Here we look at 10 crystals of three elements. For each one, the table gives the maximum zone-centre phonon frequency without LO shift, bulk modulus and density, calculated with PET-MAD-S 1.6 using UPET 0.3.1.

```
crystal            max. phonon at Γ, no LO shift (cm⁻¹)  bulk modulus (GPa)  density (g/cm³)
LiIn2Cu3 (P-3m1)                                    314               64.31              6.6
Sc5GaN6 (P2/m)                                      680              203.94              4.8
Ba2HfSe4 (I4/mmm)                                   220               48.50              5.9
WCS (C2/m)                                          923              224.80             10.7
Si2Ge3Sn (Cc)                                       393               67.55              4.6
Ga5Sb4P (I-4)                                       323               53.35              5.3
B4PN3 (P-43m)                                      1163              271.36              3.2
W2MoSe9 (Cmmm)                                      268               65.24              5.2
HfZn3Ga3 (R-3m)                                     231               83.62              7.8
Pb6As3P (R-3m)                                      136               39.04              7.5
```

The crystal with the highest bulk modulus is B4PN3 (271.36 GPa), and the one with the lowest bulk modulus is Pb6As3P (39.04 GPa). There is a tendency in the table: where the maximum zone-centre phonon frequency without LO shift is higher, the bulk modulus is usually higher as well. It is a tendency, not a strict law, so some crystals may not follow it. Ga5Sb4P does not follow this pattern. Its maximum zone-centre phonon frequency without LO shift of 323 cm⁻¹ is higher than the 231 cm⁻¹ of HfZn3Ga3, yet its bulk modulus, 53.35 GPa, is lower than that of HfZn3Ga3 (83.62 GPa).